For 6 films that contain oxygen, the table gives the net spin moment per atom, surface energy and band gap as calculated with r2SCAN in the unnamed plane-wave code.

```json
[
  {"crystal": "MgCuO3(0001)", "crystal structure": "R-3", "film": "13.7 Å", "net moment per atom (μB)": 0.200, "surface energy (J/m²)": 0.865, "band gap (eV)": 0.00},
  {"crystal": "CaRuO3(100)", "crystal structure": "Pnma", "film": "8.3 Å", "net moment per atom (μB)": 0.400, "surface energy (J/m²)": 1.441, "band gap (eV)": 0.00},
  {"crystal": "NiWO4(010)", "crystal structure": "P2/c", "film": "5.6 Å", "net moment per atom (μB)": 0.333, "surface energy (J/m²)": 1.014, "band gap (eV)": 2.13},
  {"crystal": "InMoO4(010)", "crystal structure": "Cmmm", "film": "10.2 Å", "net moment per atom (μB)": 0.167, "surface energy (J/m²)": 0.830, "band gap (eV)": 0.00},
  {"crystal": "Zn2CuAs2O8(001)", "crystal structure": "P-1", "film": "6.3 Å", "net moment per atom (μB)": 0.077, "surface energy (J/m²)": 0.352, "band gap (eV)": 1.68},
  {"crystal": "NiMoO4(110)", "crystal structure": "Cmcm", "film": "9.4 Å", "net moment per atom (μB)": 0.333, "surface energy (J/m²)": 2.266, "band gap (eV)": 1.14}
]
```

The net spin moment per atom ranges from 0.077 μB for Zn2CuAs2O8(001) to 0.400 μB for CaRuO3(100). Where the surface energy is higher, the net spin moment per atom is mostly larger too. An exception is NiMoO4(110): its surface energy is higher than that of CaRuO3(100) (2.266 J/m² against 1.441 J/m²), yet its net spin moment per atom is smaller (0.333 μB against 0.400 μB).